For 7 crystals of space group P-3m1 that contain silicon, we calculated the volumes per atom with PBE, using VASP 6.6.1. The results are collected in the table below. The mean atomic mass is not produced by the calculations but is fixed by the formula.

| crystal | mean atomic mass (u) | volume per atom (Å³) |
|---|---|---|
| Si3B2 | 21 | 12.16 |
| Sc2SiF2 | 31 | 15.60 |
| Ti2Si3 | 36 | 16.29 |
| V3Si2 | 42 | 14.92 |
| Nb3Si2 | 67 | 17.92 |
| WSiGe4 | 84 | 17.78 |
| Ta3Si2 | 120 | 17.87 |

The mean atomic mass and the volume per atom largely go together in this set: a higher mean atomic mass usually comes with a larger volume per atom. The trend does not hold for V3Si2 and Sc2SiF2. Although the mean atomic mass of V3Si2 is higher (42 u versus 31 u), its volume per atom (14.92 Å³) is smaller than that of Sc2SiF2 (15.60 Å³). The volume per atom is largest for Nb3Si2 (17.92 Å³) and smallest for Si3B2 (12.16 Å³). Down the group, the volume per atom shows no steady trend: V3Si2 14.92 Å³, Nb3Si2 17.92 Å³, Ta3Si2 17.87 Å³.